# Results for crystals of space group C2/m: volume per atom, formation energy, net spin moment per atom and lattice parameter c

For 7 crystals of space group C2/m I computed the volume per atom, formation energy, net spin moment per atom and lattice parameter c with vdW-DF-cx in SIESTA. The table gives the results.

```
crystal       volume per atom (Å³)  formation energy (eV/atom)  net moment per atom (μB)  c (Å)
Ba3CdFe2O6                    15.8                      -2.087                     0.551   6.92
Ba2LaRuO6                     15.6                      -2.672                     0.300   6.10
Ba2SrCdFe2O6                  15.2                      -2.107                     0.546   6.85
Sr3CdFe2O6                    13.9                      -2.167                     0.509   6.66
ScFeBi2O6                     12.5                      -1.842                     0.247   7.78
FeRuBi2O6                     12.2                      -1.140                     0.441   7.99
AlFeBi2O6                     11.1                      -1.769                     0.234   7.66
```

Of all entries, Ba3CdFe2O6 shows the largest net spin moment per atom, at 0.551 μB, while the smallest net spin moment per atom belongs to AlFeBi2O6, at 0.234 μB. In general, where the net spin moment per atom is larger, the volume per atom tends to be larger too.

This does not hold for Sr3CdFe2O6 and Ba2LaRuO6. With 0.509 μB against 0.300 μB, Sr3CdFe2O6 has the larger net spin moment per atom, yet its volume per atom is smaller: 13.9 Å³ against 15.6 Å³. Taking the 3 crystals that contain cadmium separately, I get a mean net spin moment per atom of 0.535 μB. The other crystals average 0.305 μB.